**Maximum shift of a host atom, gap between filled and empty levels and defect formation energy for point defects in crystals that contain aluminium**

The maximum shift of a host atom, gap between filled and empty levels and defect formation energy of 11 point defects in crystals that contain aluminium in this table come from r2SCAN+rVV10 calculations in the unnamed code.

| crystal | crystal structure | defect | max. shift of a host atom (Å) | gap between filled and empty levels (eV) | defect formation energy (eV) |
|---|---|---|---|---|---|
| AlIn3P3N | Amm2 | In vacancy (next to 1 N), cell of 31 atoms | 0.724 | 0.000 | 4.5 |
| Al2CuAuO4 | P-6m2 | O vacancy (next to 3 Al and 1 Cu), cell of 31 atoms | 0.332 | 1.397 | 6.2 |
| AlIn3N4 | P-43m | N vacancy, cell of 31 atoms | 0.327 | 0.000 | 2.4 |
| AlInP2 | Pmc2_1 | Al vacancy, cell of 31 atoms | 0.261 | 0.000 | 5.6 |
| Sc3Al3GaIn4BN12 | P3 | Li interstitial, cell of 25 atoms | 0.227 | 0.000 | 1.2 |
| ScZn3AlO6 | R3m | Al-on-Zn antisite (site 2 of 3), cell of 33 atoms | 0.227 | 0.000 | -2.0 |
| Al3Ga5N8 | P3m1 | Ga vacancy (site 5 of 5), cell of 47 atoms | 0.182 | 0.430 | 7.6 |
| ScAlGaInO6 | R3 | Al-on-Sc antisite, cell of 40 atoms | 0.182 | 3.772 | 1.8 |
| Al2In3As5 | R3m | In-on-Al antisite (site 1 of 2), cell of 40 atoms | 0.146 | 0.750 | 0.4 |
| Al3InP4 | I-42m | In-on-Al antisite (site 2 of 2), cell of 32 atoms | 0.139 | 1.878 | 0.9 |
| ScAl3Ga2N6 | Cm | Sc-on-Ga antisite (site 1 of 2), cell of 36 atoms | 0.137 | 3.815 | -2.2 |

The In-on-Al antisite in Al3InP4 and the Sc-on-Ga antisite in ScAl3Ga2N6 match in maximum shift of a host atom (0.139 Å against 0.137 Å) but not in gap between filled and empty levels (1.878 eV against 3.815 eV). The maximum shift of a host atom and the gap between filled and empty levels tend to move in opposite directions: a larger maximum shift of a host atom mostly comes with a smaller gap between filled and empty levels. The O vacancy in Al2CuAuO4 does not fit this trend. Its maximum shift of a host atom is larger than that of the Li interstitial in Sc3Al3GaIn4BN12 (0.332 Å against 0.227 Å), yet its gap between filled and empty levels is larger (1.397 eV against 0.000 eV). Split by whether they contain gallium, the crystals give mean gap between filled and empty levels values of 2.004 eV (4 crystals) and 0.575 eV (the rest). The defects carry no charge. Atoms removed or added are exchanged with the pure elements.